# Films that contain gallium: calculated electron affinity, ionisation energy and minimum direct gap

Calculated values of the electron affinity, ionisation energy and minimum direct gap are presented for 16 films that contain gallium. The calculations were carried out with GPAW at the HSE06@PBE level. Prior to these calculations, all structures were relaxed using PBEsol.

| crystal | crystal structure | film | electron affinity (eV) | ionisation energy (eV) | minimum direct gap (eV) |
|---|---|---|---|---|---|
| AlGaIn2O6(11-20) | R-3 | 7.9 Å | 4.841 | 7.782 | 2.9 |
| AlGa2As3(010) | Cm | 6.0 Å | 4.613 | 5.420 | 1.1 |
| Ga2InN3(100) | Cmc2_1 | 5.0 Å | 4.516 | 6.753 | 2.2 |
| AgGaS2(110) | I-42d | 16.0 Å | 4.091 | 6.677 | 2.6 |
| Ga2In2AsP2N(11-20) | – | 8 Å, N at the surface | 3.975 | 5.657 | 1.7 |
| AlGa2InS6(010) | Cm | 3.7 Å | 3.922 | 6.387 | 2.5 |
| AlGaAsP(010) | Pmc2_1 | 13.6 Å | 3.853 | 5.551 | 1.9 |
| GaSb(10-10) | wurtzite | 14.9 Å | 3.773 | 4.672 | 1.2 |
| AlGaInN3(010) | Cm | 9.8 Å | 3.742 | 6.089 | 2.3 |
| AlGaAg2As2I2(100) | C2 | 6.1 Å | 3.363 | 5.166 | 2.1 |
| Ga3AsP2(100) | I-4m2 | 3.9 Å | 3.227 | 5.718 | 2.5 |
| GaAlN2(010) | Cm | 6.3 Å | 3.171 | 6.767 | 3.6 |
| NbGaO4(100) | C2/m | 6.0 Å | 3.092 | 8.752 | 5.7 |
| GaAl3N4(11-20) | P3m1 | 6.3 Å | 2.945 | 6.729 | 3.8 |
| GaCl2(001) | Pnna | 9.5 Å | 2.755 | 7.620 | 4.9 |
| Y2AlGaN4(010) | Cm | 3.5 Å | 1.819 | 4.506 | 2.7 |

In broad terms, the minimum direct gap tends to be larger where the ionisation energy is higher. Ga2InN3(100) and Y2AlGaN4(010) run counter to this tendency. The ionisation energy of Ga2InN3(100) (6.753 eV) exceeds that of Y2AlGaN4(010) (4.506 eV), whereas the minimum direct gap of Ga2InN3(100) (2.2 eV) is smaller than that of Y2AlGaN4(010) (2.7 eV). Of the crystals considered, NbGaO4(100) has the highest ionisation energy, at 8.752 eV, whereas Y2AlGaN4(010) has the lowest, at 4.506 eV.